**Net spin moment per atom and mean nearest-neighbour distance across films with (111) faces**

The table below collects the net spin moment per atom and mean nearest-neighbour distance for 15 films with (111) faces, computed with PBE in Quantum ESPRESSO 7.5.

| crystal | crystal structure | film | net moment per atom (μB) | mean nearest-neighbour distance (Å) |
|---|---|---|---|---|
| FeSi2(111) | fluorite | 15.6 Å | 0.00 | 2.3085 |
| Co2Ir4P3(111) | – | 10 Å, Co at the surface | 0.24 | 2.3691 |
| NiPt3(111) | Cu3Au type | 4.5 Å | 0.40 | 2.6637 |
| Ti2Al3(111) | – | 12 Å, Ti at the surface | 0.45 | 2.7898 |
| Nb2Co3Ir3(111) | – | 9 Å, Co at the surface | 0.47 | 2.5631 |
| Co3W(111) | Cu3Au type | 4.1 Å | 0.50 | 2.3979 |
| Ti2In5(111) | – | 8 Å, Ti at the surface | 0.58 | 2.9842 |
| Ni(111) | fcc | 8.1 Å | 0.69 | 2.4664 |
| VAg3(111) | Cu3Au type | 9.5 Å | 0.88 | 2.8587 |
| MnZn3(111) | Cu3Au type | 8.8 Å | 0.88 | 2.6702 |
| FeNi3(111) | Cu3Au type | 8.2 Å | 1.23 | 2.4531 |
| CoRh(111) | – | 9 Å, Co at the surface | 1.36 | 2.5359 |
| Co(111) | fcc | 14.2 Å | 1.68 | 2.4600 |
| GaFe3(111) | Cu3Au type | 8.4 Å | 1.82 | 2.5290 |
| Fe3Pt(111) | Cu3Au type | 8.6 Å | 2.22 | 2.6158 |

Of all the crystals here, Fe3Pt(111) gives the largest net spin moment per atom, 2.22 μB, and FeSi2(111) the smallest net spin moment per atom, 0.00 μB. There is no obvious connection in this table between the mean nearest-neighbour distance of a crystal and its net spin moment per atom. Averaging the net spin moment per atom over the 4 crystals that contain iron gives 1.32 μB. Over the others it gives 0.74 μB. Similar mean nearest-neighbour distance doesn't mean similar net spin moment per atom, as Ni(111) (2.4664 Å) and Co(111) (2.4600 Å) show with a net spin moment per atom of 0.69 μB and 1.68 μB respectively.